## Survey of crystals of space group Fm-3m: maximum zone-centre phonon frequency without LO shift, mean nearest-neighbour distance and minimum optical phonon frequency

Below are 13 crystals of space group Fm-3m with their maximum zone-centre phonon frequency without LO shift, mean nearest-neighbour distance and minimum optical phonon frequency. Every value comes from a PET-OMat-S calculation in UPET 0.3.1.

```json
[
  {"crystal": "HfZn3", "max. phonon at Γ, no LO shift (cm⁻¹)": 175, "mean nearest-neighbour distance (Å)": 2.77, "min. optical phonon at Γ (cm⁻¹)": 117},
  {"crystal": "MnPd6O8", "max. phonon at Γ, no LO shift (cm⁻¹)": 478, "mean nearest-neighbour distance (Å)": 2.13, "min. optical phonon at Γ (cm⁻¹)": -254},
  {"crystal": "Ca3Mg", "max. phonon at Γ, no LO shift (cm⁻¹)": 175, "mean nearest-neighbour distance (Å)": 3.59, "min. optical phonon at Γ (cm⁻¹)": 115},
  {"crystal": "ThGa12", "max. phonon at Γ, no LO shift (cm⁻¹)": 297, "mean nearest-neighbour distance (Å)": 2.50, "min. optical phonon at Γ (cm⁻¹)": -80},
  {"crystal": "Sc6Cr2CN", "max. phonon at Γ, no LO shift (cm⁻¹)": 478, "mean nearest-neighbour distance (Å)": 2.42, "min. optical phonon at Γ (cm⁻¹)": -69},
  {"crystal": "Tl3SbBr6", "max. phonon at Γ, no LO shift (cm⁻¹)": 162, "mean nearest-neighbour distance (Å)": 3.11, "min. optical phonon at Γ (cm⁻¹)": -43},
  {"crystal": "Ti2Ga6C", "max. phonon at Γ, no LO shift (cm⁻¹)": 288, "mean nearest-neighbour distance (Å)": 2.32, "min. optical phonon at Γ (cm⁻¹)": -185},
  {"crystal": "Pr2TiZnO6", "max. phonon at Γ, no LO shift (cm⁻¹)": 805, "mean nearest-neighbour distance (Å)": 2.11, "min. optical phonon at Γ (cm⁻¹)": -265},
  {"crystal": "LiTl2SbI6", "max. phonon at Γ, no LO shift (cm⁻¹)": 200, "mean nearest-neighbour distance (Å)": 3.19, "min. optical phonon at Γ (cm⁻¹)": -39},
  {"crystal": "Hf2Ga6C", "max. phonon at Γ, no LO shift (cm⁻¹)": 254, "mean nearest-neighbour distance (Å)": 2.35, "min. optical phonon at Γ (cm⁻¹)": -178},
  {"crystal": "NiAu7", "max. phonon at Γ, no LO shift (cm⁻¹)": 159, "mean nearest-neighbour distance (Å)": 2.89, "min. optical phonon at Γ (cm⁻¹)": 33},
  {"crystal": "Pr2TiCdO6", "max. phonon at Γ, no LO shift (cm⁻¹)": 814, "mean nearest-neighbour distance (Å)": 2.14, "min. optical phonon at Γ (cm⁻¹)": -296},
  {"crystal": "Y2TiAlO6", "max. phonon at Γ, no LO shift (cm⁻¹)": 819, "mean nearest-neighbour distance (Å)": 2.03, "min. optical phonon at Γ (cm⁻¹)": -264}
]
```

Ca3Mg has the largest mean nearest-neighbour distance in the table, 3.59 Å, and Y2TiAlO6 has the smallest, at 2.03 Å. Crystals with a higher minimum optical phonon frequency mostly have a larger mean nearest-neighbour distance as well.

The tendency does not hold for HfZn3 and LiTl2SbI6. The minimum optical phonon frequency of HfZn3 is higher (117 cm⁻¹ against -39 cm⁻¹), but its mean nearest-neighbour distance is smaller (2.77 Å against 3.19 Å). Another exception: Y2TiAlO6 has a higher minimum optical phonon frequency than Pr2TiCdO6 (-264 cm⁻¹ against -296 cm⁻¹), yet its mean nearest-neighbour distance is smaller, 2.03 Å compared with 2.14 Å. For HfZn3 and Ca3Mg, the minimum optical phonon frequencies almost match at 117 cm⁻¹ and 115 cm⁻¹, yet the mean nearest-neighbour distances are clearly apart, 2.77 Å against 3.59 Å.

The table lists imaginary phonon frequencies as negative numbers. Any such value shows that the structure is unstable in this form.